**Minimum direct gaps of crystals that contain molybdenum**

We look at the minimum direct gaps of 12 crystals that contain molybdenum. The numbers are calculated, not measured. The method is vdW-DF-cx, and the program is SIESTA 5.4.2. Before these calculations, all structures had been relaxed with PBE+D3(BJ). Note the difference in origin: the mean atomic mass is set by the formula, while the other values are calculated.

```
crystal	minimum direct gap (eV)	mean atomic mass (u)
Mo4Se3S5 (Pm)	1.28	65
WMoS4 (C2/m)	1.60	68
WMoS4 (Cm)	1.39	68
W2MoS6 (Cm)	1.52	73
WMoSeS3 (Pm)	1.58	76
WMo3Se4S4 (Pm)	1.22	76
Mo2Se3S (P3m1)	1.26	77
Mo4Te2Se3S3 (Pm)	1.09	81
WMoTeS3 (P3m1)	0.85	84
WMo3Te2Se3S3 (Pm)	0.79	88
WMoSe4 (Pmma)	1.13	99
WMoTe3S (Cm)	0.98	116
```

The minimum direct gap is largest for WMoS4 (C2/m) (1.60 eV). It is smallest for WMo3Te2Se3S3 (0.79 eV). A higher mean atomic mass usually means a smaller minimum direct gap in this table. The link is a tendency, not an exact one. WMoSeS3 and Mo4Se3S5 do not fit the tendency. WMoSeS3 has a higher mean atomic mass (76 u, against 65 u for Mo4Se3S5). Its minimum direct gap is larger all the same (1.58 eV, against 1.28 eV). Among the crystals that contain tellurium, 4 in all, the mean minimum direct gap is 0.93 eV. Among the remaining ones it is 1.37 eV.